## Values of density, formation energy and volume per atom in a set of crystals that contain antimony

All entries in the table come from PET-MAD-S 1.6 calculations in UPET 0.3.1 and give the density, formation energy and volume per atom of 13 crystals that contain antimony.

```
crystal             density (g/cm³)  formation energy (eV/atom)  volume per atom (Å³)
Ba2BiSbS6 (C2/m)              4.901                       −1.16                27.030
AlGa2SbP2 (Cm)                4.233                       −0.43                22.892
Li2MgSb (P6_3/mmc)            3.060                       −0.42                21.701
Al2In2SbAs3 (Pm)              4.847                       −0.39                26.982
AlIn4SbAsP3 (Pm)              4.801                       −0.34                26.837
Ga2In2SbP3 (Fmm2)             4.874                       −0.33                24.862
In6SbAs3P2 (Cm)               5.335                       −0.33                28.463
AlGa7Sb4As4 (P3m1)            5.212                       −0.30                25.923
AlGaSbN (Pmm2)                5.289                       −0.23                18.246
Li2PbSbP (P4mm)               5.297                       −0.19                23.436
Ga4BiSb3 (Pmm2)               5.962                       −0.18                29.700
Sb2Te3 (Immm)                 6.513                        0.00                31.935
Sb2AsP (R3m)                  5.271                        0.27                27.519
```

The highest formation energy in the table belongs to Sb2AsP (0.27 eV/atom), the lowest formation energy to Ba2BiSbS6 (−1.16 eV/atom). The formation energy is usually higher where the density is higher. The trend does not hold for Ba2BiSbS6 and AlIn4SbAsP3, among others: Ba2BiSbS6 has the higher density of the two (4.901 g/cm³ against 4.801 g/cm³) but a lower formation energy (−1.16 eV/atom against −0.34 eV/atom). A further departure occurs for In6SbAs3P2 and Sb2AsP: although In6SbAs3P2 has a higher density (5.335 g/cm³ versus 5.271 g/cm³), its formation energy (−0.33 eV/atom) is lower than that of Sb2AsP (0.27 eV/atom). The density of In6SbAs3P2 (5.335 g/cm³) is close to that of Sb2AsP (5.271 g/cm³), yet their formation energy values differ clearly (−0.33 eV/atom and 0.27 eV/atom).